Computed electron affinity, mean nearest-neighbour distance and surface energy for films that contain tin

For each of 10 films that contain tin, the table gives the electron affinity, mean nearest-neighbour distance and surface energy, computed with PBEsol using the Quantum ESPRESSO code.

```
crystal            crystal structure    film  electron affinity (eV)  mean nearest-neighbour distance (Å)  surface energy (J/m²)
Sc2SnO5(001)                    Cmcm  15.7 Å                    1.97                               2.0010                  1.410
ZnSnO3(0001)                     R-3  18.7 Å                    5.22                               2.0028                  0.452
SnO2(100)                   P4_2/mnm  11.9 Å                    6.62                               2.0434                  1.276
Li2SnN2(10-11)                 P-3m1   5.0 Å                    2.04                               2.0749                  1.002
Cd2SnO4(010)                    Pbam   9.9 Å                    5.28                               2.1013                  0.927
CaSnO3(0001)                     R-3  10.2 Å                    1.37                               2.1016                  0.852
La2CdSnO6(001)                P2_1/c   6.0 Å                    3.39                               2.1071                  0.911
Ge2SnTe2Se(11-20)               P3m1   4.2 Å                    3.97                               2.6841                  0.284
SnPbTe2(110)                  P4/mmm   6.4 Å                    3.43                               2.9438                  0.187
SnTe(001)                  rock salt  15.7 Å                    3.91                               3.0236                  0.261
```

A larger mean nearest-neighbour distance tends to go with a lower surface energy in this table. The comparison of Cd2SnO4(010) with ZnSnO3(0001) goes against the trend. With 2.1013 Å to 2.0028 Å, Cd2SnO4(010) has the larger mean nearest-neighbour distance, but with 0.927 J/m² to 0.452 J/m², its surface energy is the higher of the two. Although Sc2SnO5(001) and ZnSnO3(0001) barely differ in mean nearest-neighbour distance (2.0010 Å and 2.0028 Å), their surface energy is clearly different (1.410 J/m² and 0.452 J/m²). No crystal in the table has a mean nearest-neighbour distance above that of SnTe(001), which comes to 3.0236 Å, and none falls below that of Sc2SnO5(001), at 2.0010 Å.